The table below lists the effective hole mass and effective electron mass of 10 crystals of three elements, calculated with PW91 in SIESTA 5.4.2. The atomic positions and cell shapes had already been relaxed with PBEsol, not with the method used for these calculations. Unlike the other columns, the mean atomic mass comes from the formula alone, not from the calculations.

| crystal | structure | mean atomic mass (u) | hole mass (mₑ) | electron mass (mₑ) |
|---|---|---|---|---|
| AlGa5As6 | P3m1 | 68.76 | 0.1 | 0.043 |
| AlGa2As3 | P3m1 | 65.20 | 0.1 | 0.061 |
| Ca3AsN | Pnma | 41.83 | 0.3 | 0.330 |
| Lu3InN4 | C2/m | 86.97 | 0.5 | 0.315 |
| Al5GaN6 | P3m1 | 24.06 | 0.8 | 0.306 |
| Mg4ZnO5 | I4/mmm | 24.26 | 0.8 | 0.337 |
| KNaI2 | R-3m | 78.97 | 0.9 | 0.309 |
| Mg4ZnO5 | R-3m | 24.26 | 1.2 | 0.359 |
| KBiO2 | R-3m | 70.02 | 2.1 | 0.341 |
| YNbO4 | P-42_1m | 40.97 | 2.4 | 1.360 |

Where the effective electron mass is larger, the effective hole mass is usually larger too. The trend has exceptions. Ca3AsN has a larger effective electron mass than Al5GaN6 (0.330 mₑ against 0.306 mₑ), yet its effective hole mass, 0.3 mₑ, is smaller than that of Al5GaN6, 0.8 mₑ. Mg4ZnO5 (I4/mmm) and KBiO2 have nearly the same effective electron mass (0.337 mₑ and 0.341 mₑ), but their effective hole mass differs clearly: 0.8 mₑ against 2.1 mₑ. The effective electron mass ranges from 0.043 mₑ for AlGa5As6 to 1.360 mₑ for YNbO4.